# Computed net spin moment per atom and density for crystals that contain oxygen

Below are 11 crystals that contain oxygen with their net spin moment per atom and density, each calculated with PBE using VASP.

| crystal | structure | net moment per atom (μB) | density (g/cm³) |
|---|---|---|---|
| ScTiO3 | R-3c | 0.199 | 4.2 |
| TiV3O8 | Immm | 0.250 | 4.5 |
| TiFeO3 | R-3 | 0.800 | 4.8 |
| Ca2ZrRuO6 | C2/m | 0.200 | 4.9 |
| Ca2NbRuO6 | P4/mmm | 0.114 | 4.9 |
| Zn5CuO6 | P3m1 | 0.042 | 5.5 |
| AlGa2InCu2O8 | Pm | 0.137 | 5.7 |
| GeNi2O4 | spinel | 0.571 | 5.9 |
| Ba2VFeO6 | P4/mmm | 0.389 | 6.2 |
| Co2TeO | C2/m | 0.001 | 7.8 |
| DyBi2O4F | P4/mmm | 0.626 | 8.6 |

Knowing the density of a crystal here says little about its net spin moment per atom. The net spin moment per atom ranges from 0.001 μB for Co2TeO to 0.800 μB for TiFeO3. The calculations leave open whether all of these crystals can be made, and some of them exist only on paper.